The mean nearest-neighbour distance, maximum zone-centre phonon frequency without LO shift and minimum optical phonon frequency shown here for 9 crystals that contain sulfur were obtained by calculation, with PET-OMat-S as the method and UPET 0.3.1 as the program.

| crystal | structure | mean nearest-neighbour distance (Å) | max. phonon at Γ, no LO shift (cm⁻¹) | min. optical phonon at Γ (cm⁻¹) |
|---|---|---|---|---|
| Zn6Te3SeS2 | P31m | 2.4664 | 278.9 | 45 |
| Hf2Pb3S7 | I4/mmm | 2.6216 | 374.8 | -104 |
| CdZnS2 | P3m1 | 2.4131 | 309.2 | 56 |
| Au2Ge2S5 | P-3m1 | 2.6086 | 239.6 | -114 |
| Hg2Pb3Se2S3 | R3m | 2.9283 | 204.8 | -114 |
| Ge3Se2S | Immm | 2.7673 | 171.3 | -126 |
| MgZnSeS | P3m1 | 2.4556 | 333.0 | 70 |
| Mn2TeS | R3m | 2.4990 | 270.1 | 31 |
| SnS | Pnma | 2.6509 | 274.3 | 30 |

If we compare the minimum optical phonon frequency with the mean nearest-neighbour distance, the one generally rises as the other falls, though not in every case. The tendency does not always hold. For SnS the minimum optical phonon frequency is 30 cm⁻¹, for Au2Ge2S5 it is -114 cm⁻¹. The mean nearest-neighbour distance of SnS is 2.6509 Å, which is larger than the 2.6086 Å of Au2Ge2S5. The largest mean nearest-neighbour distance in the table belongs to Hg2Pb3Se2S3, at 2.9283 Å, and the smallest to CdZnS2, at 2.4131 Å.

If we look down the frequency column and find a negative number, we should take it as an imaginary frequency. That is the sign that the structure would not remain stable in this arrangement.